Calculated maximum zone-centre phonon frequency without LO shift, density, formation energy and minimum optical phonon frequency of crystals that contain antimony

For 9 crystals that contain antimony, the maximum zone-centre phonon frequency without LO shift, density, formation energy and minimum optical phonon frequency listed here were calculated with PET-OMat-S+D3(BJ), using UPET.

| crystal | max. phonon at Γ, no LO shift (cm⁻¹) | density (g/cm³) | formation energy (eV/atom) | min. optical phonon at Γ (cm⁻¹) |
|---|---|---|---|---|
| Sb3AsTe4Se2 (R3m) | 192 | 6.4 | -0.1330 | 21.8 |
| Ga2AgSbS5 (P3m1) | 409 | 4.5 | -0.4673 | 11.4 |
| B6SbN7 (Fmm2) | 1463 | 3.3 | -0.7018 | -326.1 |
| In3Sb3Te5Se4 (Cm) | 180 | 6.5 | -0.2730 | 39.0 |
| BiSb3Te3Se3 (R3m) | 188 | 6.7 | -0.2144 | 20.6 |
| BiSbSe2I2 (P2_1/m) | 203 | 6.6 | -0.5242 | 24.3 |
| LuCuSbI (P3m1) | 207 | 7.1 | -0.3279 | 25.9 |
| Bi2Sb2Te3Se3 (Pm) | 171 | 7.0 | -0.2309 | 35.3 |
| ScSb3Te4Se2 (Pm) | 222 | 6.1 | -0.4771 | 44.7 |

As a rule, the maximum zone-centre phonon frequency without LO shift tends to be lower where the formation energy is higher. One exception is Sb3AsTe4Se2: its formation energy is higher than that of In3Sb3Te5Se4 (-0.1330 eV/atom against -0.2730 eV/atom), yet its maximum zone-centre phonon frequency without LO shift, 192 cm⁻¹, is higher than that of In3Sb3Te5Se4, 180 cm⁻¹. In the comparison of Ga2AgSbS5 with BiSbSe2I2, the tendency is also broken. Here Ga2AgSbS5 shows the higher formation energy, -0.4673 eV/atom as opposed to -0.5242 eV/atom, but a maximum zone-centre phonon frequency without LO shift of 409 cm⁻¹ that is higher than the 203 cm⁻¹ of BiSbSe2I2. The 6 crystals that contain selenium have a mean maximum zone-centre phonon frequency without LO shift of 193 cm⁻¹, the others one of 693 cm⁻¹.

By convention, an imaginary phonon frequency is reported here as a negative number. Any such entry in the table means that the structure, as given, is not stable.